# Calculated band gap, ionisation energy and electron affinity across films with (11-20) faces

Below are 8 films with (11-20) faces. For each one the table gives the band gap, ionisation energy and electron affinity, as calculated with PW91 in GPAW. The structures used here had been relaxed beforehand with a different method, r2SCAN.

| crystal | crystal structure | film | band gap (eV) | ionisation energy (eV) | electron affinity (eV) |
|---|---|---|---|---|---|
| MgSe(11-20) | – | 8 Å, Se at the surface | 2.869 | 6.412 | 3.543 |
| Zn2BeSeS2(11-20) | P3m1 | 7.5 Å | 2.645 | 5.978 | 3.334 |
| ZnSiN2(11-20) | P3m1 | 4.6 Å | 1.157 | 5.603 | 4.446 |
| B3SbAs2(11-20) | P3m1 | 3.5 Å | 1.111 | 5.249 | 4.138 |
| AlInSbP(11-20) | R3m | 10.8 Å | 0.863 | 4.919 | 4.055 |
| InSb(11-20) | wurtzite | 9.4 Å | 1.086 | 4.670 | 3.584 |
| HfSiC2(11-20) | P3m1 | 10.1 Å | 1.314 | 3.805 | 2.491 |
| KCrS2(11-20) | R-3m | 7.2 Å | 0.186 | 3.407 | 3.221 |

Of all entries, MgSe(11-20) has the largest band gap at 2.869 eV, and KCrS2(11-20) has the smallest band gap at 0.186 eV. A larger band gap mostly comes with a higher ionisation energy in this table, though not in every case. Exceptions exist. Take HfSiC2(11-20): its band gap, 1.314 eV, is larger than that of B3SbAs2(11-20), 1.111 eV. Yet its ionisation energy, 3.805 eV, is lower than that of B3SbAs2(11-20), 5.249 eV.